### Calculated density and volume per atom of crystals with the rock-salt structure

BLYP calculations performed in the unnamed code provide the density and volume per atom of the 13 crystals with the rock-salt structure collected here. The mean atomic mass listed in the table is obtained from the formula and does not depend on the calculations.

```
crystal  density (g/cm³)  volume per atom (Å³)  mean atomic mass (u)
LaTe                 6.1                 36.43                 133.3
PbS                  6.9                 28.90                 119.6
LaSe                 6.0                 30.18                 108.9
LuN                 11.2                 13.96                  94.5
LaS                  5.3                 26.91                  85.5
BaS                  4.0                 34.90                  84.7
KI                   2.8                 49.19                  83.0
MnSe                 5.3                 21.00                  67.0
ZrS                  5.4                 18.88                  61.6
ScS                  3.4                 18.66                  38.5
MnO                  5.2                 11.38                  35.5
AlN                  4.0                  8.57                  20.5
LiF                  2.5                  8.51                  13.0
```

- A larger volume per atom is, for most entries, accompanied by a higher mean atomic mass.
- The trend does not hold for KI and PbS. Although the volume per atom of KI, 49.19 Å³, is larger than that of PbS, 28.90 Å³, the mean atomic mass of KI (83.0 u) is lower than that of PbS (119.6 u).
- A further deviation concerns MnSe. Its volume per atom is larger than that of LuN (21.00 Å³ against 13.96 Å³), but its mean atomic mass is nevertheless lower, at 67.0 u compared with 94.5 u for LuN.
- No crystal in the table exceeds the volume per atom of KI (49.19 Å³), and none falls below that of LiF (8.51 Å³).
- Replacing one element successively by those below it in its group raises the volume per atom at each step (LaS 26.91 Å³, LaSe 30.18 Å³, LaTe 36.43 Å³).